## Density of states near the Fermi level, substitution energy and change in volume per atom of point defects in crystals that contain titanium

This table holds density of states near the Fermi level, substitution energy and change in volume per atom of 9 point defects in crystals that contain titanium. Each value is a PBEsol result from Quantum ESPRESSO.

```
crystal	crystal structure	defect	DOS within 0.4 eV of the Fermi level (states/eV per atom)	substitution energy (eV)	change in volume (%)
ZrTiN2	R-3m	Pb-doped, cell of 28 atoms	0.36	7.99	5.0
Ti2CN	P4/mmm	Se-doped, cell of 32 atoms	0.35	2.86	4.5
TiC	rock salt	Bi-doped, cell of 32 atoms	0.23	9.31	3.7
TiTaC2	R-3m	F-doped, cell of 28 atoms	0.30	-1.95	1.3
TiVCN	R3m	Nb-doped, cell of 28 atoms	0.43	1.18	1.2
Ti3Pd5	P4/mmm	Sc-doped, cell of 32 atoms	0.77	-0.37	0.8
Ba2TiTaO6	P4/mmm	F-doped, cell of 30 atoms	0.25	0.03	0.7
Ti2C	I4_1/amd	O-doped, cell of 24 atoms	0.57	-3.52	-1.0
ZrTi5	P-6m2	Ta-doped, cell of 24 atoms	1.23	0.27	-1.0
```

9.31 eV for Bi-doped TiC is the highest substitution energy listed. The lowest is −3.52 eV, for O-doped Ti2C. Crystals with a higher substitution energy mostly have a larger change in volume per atom as well. Against the trend, Ta-doped ZrTi5 has a higher substitution energy than F-doped TiTaC2, 0.27 eV against −1.95 eV, and a change in volume per atom that is smaller, −1.0 % against 1.3 %.

The defects are neutral. Their energies refer to atoms exchanged with the pure elements.